# Values of band gap and effective electron mass for a set of crystals that contain silicon

This table lists the band gap and effective electron mass of 6 crystals that contain silicon. All values were calculated with RPBE in VASP 6.6.1. The structures used here were not relaxed with the same method. They had been relaxed with PBE first. RPBE usually underestimates band gaps compared with measurement.

| crystal | structure | band gap (eV) | electron mass (mₑ) |
|---|---|---|---|
| Si3SnO8 | C2 | 3.59 | 0.789 |
| SiGeO4 | P2_1 | 4.39 | 0.566 |
| Si4PbC5 | R3m | 0.45 | 0.375 |
| SiGe5N8 | R-3m | 2.11 | 0.214 |
| SiGe4SnN8 | I-4 | 1.46 | 0.202 |
| ZnSiS3 | R3c | 0.43 | 0.164 |

Start with the extremes. SiGeO4 has the largest band gap in the table, at 4.39 eV. ZnSiS3 has the smallest, at 0.43 eV. The effective electron mass and the band gap tend to rise together in this table. A crystal with a larger effective electron mass will most often have a larger band gap. A few may break the pattern. Here is a case that breaks the rule. Si3SnO8 has an effective electron mass of 0.789 mₑ, SiGeO4 one of 0.566 mₑ. So the effective electron mass is larger for Si3SnO8. Its band gap is 3.59 eV, though, and that is smaller than 4.39 eV for SiGeO4.